### Crystals of space group P-3m1: densities of states near the Fermi level

For 16 crystals of space group P-3m1, densities of states near the Fermi level were calculated with WC using FLEUR MaX-R8.1. The results are listed below. All structures had been relaxed with PBEsol before these calculations. Unlike the other columns, mean atomic mass follows from the formula alone.

| crystal | DOS within 0.2 eV of the Fermi level (states/eV per atom) | mean atomic mass (u) |
|---|---|---|
| CaMn2P2 | 0.7 | 42.38 |
| SrGa2H2 | 0.0 | 45.82 |
| ZrNb2N3 | 0.4 | 53.18 |
| LaAl2Ge2 | 0.4 | 67.63 |
| LaSi2Ge2 | 0.6 | 68.07 |
| Co2Rh | 1.1 | 73.59 |
| In3Ni2 | 0.3 | 92.37 |
| Al3Pt2 | 0.2 | 94.22 |
| Hf4Al2CN | 0.3 | 99.24 |
| Rh3Mo2 | 1.3 | 100.13 |
| LaCd2Ge2 | 0.5 | 101.80 |
| In3Pd2 | 0.3 | 111.46 |
| Cd3Te2Se | 0.3 | 111.90 |
| AgAuSn2 | 0.4 | 135.56 |
| CuAu3Sn4 | 0.3 | 141.16 |
| IrRu | 0.8 | 146.64 |

Density of states near the Fermi level is highest for Rh3Mo2 (1.3 states/eV per atom) and lowest for SrGa2H2 (0.0 states/eV per atom). In this table, mean atomic mass and density of states near the Fermi level show no clear relation.